**Films with (001) faces: surface energy and mean nearest-neighbour distance**

UPET was used with PET-OMAD-S for all entries. The table holds surface energy and mean nearest-neighbour distance. It covers 9 films with (001) faces.

\begin{tabular}{lrrrr}
\hline
crystal & crystal structure & film & surface energy (J/m²) & mean nearest-neighbour distance (Å) \\
\hline
MgO(001) & rock salt & 4.2 Å & 0.99 & 2.1095 \\
Hf2NbN3(001) & Cmcm & 8.9 Å & 1.26 & 2.1845 \\
HfN(001) & rock salt & 18.0 Å & 1.43 & 2.2162 \\
HfC(001) & rock salt & 11.5 Å & 1.91 & 2.2565 \\
AlGaS3(001) & C2/m & 13.5 Å & 0.68 & 2.2652 \\
TiSi(001) & Pnma & 7.5 Å & 2.49 & 2.4475 \\
HfMoSi(001) & Pnma & 16.3 Å & 2.57 & 2.5634 \\
LuS(001) & rock salt & 10.6 Å & 0.29 & 2.6198 \\
In(001) & fcc & 9.2 Å & 0.45 & 3.3015 \\
\hline
\end{tabular}

HfMoSi(001) has the highest surface energy in the table, at 2.57 J/m². LuS(001) has the lowest, at 0.29 J/m². The mean nearest-neighbour distance and the surface energy show no clear relation in this table.